### Computed formation energy and density in crystals that contain rhodium

The table below lists the formation energy and density of 17 crystals that contain rhodium, which I calculated with PBE in Quantum ESPRESSO 7.5. Unlike the other values, the mean atomic mass follows from the chemical formula and not from the calculations.

```
crystal              formation energy (eV/atom)  density (g/cm³)  mean atomic mass (u)
Al4Rh (R-3m)                            −0.3203            4.451                    42
ZnCuRh4O8 (F-43m)                       −0.7809            6.939                    48
Pd3Rh3Bi5Sb (Cm)                        −0.2337           11.188                   150
MgRh (CsCl type)                        −0.4419            6.955                    64
Cs2RhI3Cl3 (R3m)                        −1.0782            4.041                    95
Rh2S3 (R-3c)                            −0.4925            6.059                    60
BaRh2 (cubic Laves)                     −0.0901            9.134                   114
CuRh2 (I4/mcm)                           0.2798           10.739                    90
CuRhO2 (R-3m)                           −0.6106            7.827                    50
TaAl7Rh3W (P312)                        −0.3561            7.823                    72
Cu6PtRh (P-6m2)                         −0.0276           11.072                    85
Al4RhIr3 (Im-3m)                        −0.9620           11.951                    98
CdRh2GePb2 (Fmm2)                       −0.0717           10.743                   134
PdRh3 (Cu3Au type)                       0.0980           11.974                   104
CuRh2Sn (Heusler)                       −0.3329           10.724                    97
CdRh2Ge3 (Fmm2)                         −0.2324            8.717                    89
CuRh3 (Pmmm)                             0.0493           11.339                    93
```

If I compare two crystals from the table, the one with the higher mean atomic mass more often than not has the higher density. I would point to Cs2RhI3Cl3 and CuRhO2 as a case that goes against this. Although Cs2RhI3Cl3 has the higher mean atomic mass (95 u, compared with 50 u), its density (4.041 g/cm³) is lower than that of CuRhO2 (7.827 g/cm³).

Although the atoms of Cs2RhI3Cl3 are heavier, it is less dense than CuRhO2. The reason is that they take up more room, 39.1 Å³ per atom against 10.5 Å³. The density ranges from 4.041 g/cm³ for Cs2RhI3Cl3 up to 11.974 g/cm³ for PdRh3.

The densities I get from PBE are usually slightly too low, because the volumes come out slightly larger than measured.